# Computed band gap, mean nearest-neighbour distance and density of crystals of space group P4/mmm that contain selenium

This page collects 6 crystals of space group P4/mmm that contain selenium together with their band gap, mean nearest-neighbour distance and density, which we calculated with PBE+D3 using CP2K. The mean atomic mass is included for reference and is fixed by the formula, not by any calculation.

| crystal | band gap (eV) | mean atomic mass (u) | mean nearest-neighbour distance (Å) | density (g/cm³) |
|---|---|---|---|---|
| CaLi4Se2I2 | 2.5 | 53.29 | 2.64 | 3.398 |
| SrLi4Se2I2 | 2.2 | 58.57 | 2.68 | 3.537 |
| BaLi4Se2I2 | 1.4 | 64.09 | 2.75 | 3.602 |
| Li4PbSe2I2 | 0.8 | 71.86 | 2.68 | 4.357 |
| NaBiSe2 | 0.0 | 97.48 | 2.90 | 6.189 |
| Mg3ZnSe2S2 | 0.0 | 45.04 | 2.66 | 3.931 |

There is a general tendency for the density to be lower in crystals whose band gap is larger, with some exceptions. Li4PbSe2I2 and Mg3ZnSe2S2 break the pattern: Li4PbSe2I2 has the larger band gap of the two (0.8 eV versus 0.0 eV), and still its density (4.357 g/cm³) is higher than that of Mg3ZnSe2S2 (3.931 g/cm³). A clean trend appears in the series CaLi4Se2I2 2.5 eV, SrLi4Se2I2 2.2 eV, BaLi4Se2I2 1.4 eV: as one element is exchanged for the next one down its group, the band gap goes down at each step.